This table covers Fermi velocity and density of states near the Fermi level for 6 crystals that contain zirconium. The numbers come from calculations. They were run in VASP 6.6.1 with r2SCAN. The geometries were not relaxed in this step. They had been relaxed with LDA before. The atomic mass values are not results of the calculations. They follow from the composition in the formula.

```
crystal	mean Fermi velocity (×10⁵ m/s)	DOS within 0.2 eV of the Fermi level (states/eV per atom)	mean atomic mass (u)
ZrHfN2 (P-6m2)	6.594	0.236	74.43
ZrTiN2 (P-6m2)	5.533	0.251	41.78
ZrTiGe2 (Amm2)	3.941	0.358	71.09
ZrNbN2 (P-6m2)	4.426	0.366	53.04
ZrMoN2 (P-6m2)	2.706	0.447	53.80
Zr2HfFe (P4/mmm)	3.572	0.974	104.20
```

Compare the density of states near the Fermi level with the Fermi velocity. Crystals with a higher density of states near the Fermi level mostly have a lower Fermi velocity. This is a tendency, not a rule. An exception is ZrNbN2 compared with ZrTiGe2. Its density of states near the Fermi level is higher: 0.366 states/eV per atom versus 0.358 states/eV per atom. Its Fermi velocity is higher: 4.426 ×10⁵ m/s versus 3.941 ×10⁵ m/s.